## Films that contain indium compared by density of states near the Fermi level and surface energy

Below are 12 films that contain indium. Their density of states near the Fermi level and surface energy were calculated using PBE as implemented in VASP 6.6.1.

```
crystal          crystal structure    film  DOS within 0.2 eV of the Fermi level (states/eV per atom)  surface energy (J/m²)
NaIn(110)                CsCl type  10.7 Å                                                       0.49                   0.19
In2Au(100)                  P4/nmm   3.5 Å                                                       0.41                   0.42
MnInNi2(110)               Heusler   4.3 Å                                                       0.68                   1.26
Li2LuIn(110)               Heusler   7.2 Å                                                       0.77                   0.98
LiIn2(0001)              CdI2 type  14.4 Å                                                       0.39                   0.54
InNiAuSn(11-20)               P3m1   8.4 Å                                                       0.60                   0.83
ZnIn2(101)                  I4/mcm   4.4 Å                                                       0.60                   0.48
InTl(11-20)                   R-3m   7.0 Å                                                       0.51                   0.28
Al2In(10-10)             CdI2 type   8.0 Å                                                       0.49                   0.47
NaIn2(10-11)                P6/mmm  11.1 Å                                                       0.47                   0.31
In2Au3Bi(010)                 C2/m  10.8 Å                                                       0.37                   0.22
GaInP2(11-20)                 R-3m   5.7 Å                                                       0.80                   0.67
```

In most cases a crystal with a higher surface energy also has a higher density of states near the Fermi level. Compare LiIn2(0001) and InTl(11-20): 0.54 J/m² against 0.28 J/m² for the surface energy, but 0.39 states/eV per atom against 0.51 states/eV per atom for the density of states near the Fermi level, so the density of states near the Fermi level of LiIn2(0001) is lower despite its higher surface energy. Likewise, In2Au(100) has a higher surface energy than NaIn(110) (0.42 J/m² and 0.19 J/m² respectively), although the density of states near the Fermi level of In2Au(100), 0.41 states/eV per atom, is lower than that of NaIn(110), 0.49 states/eV per atom.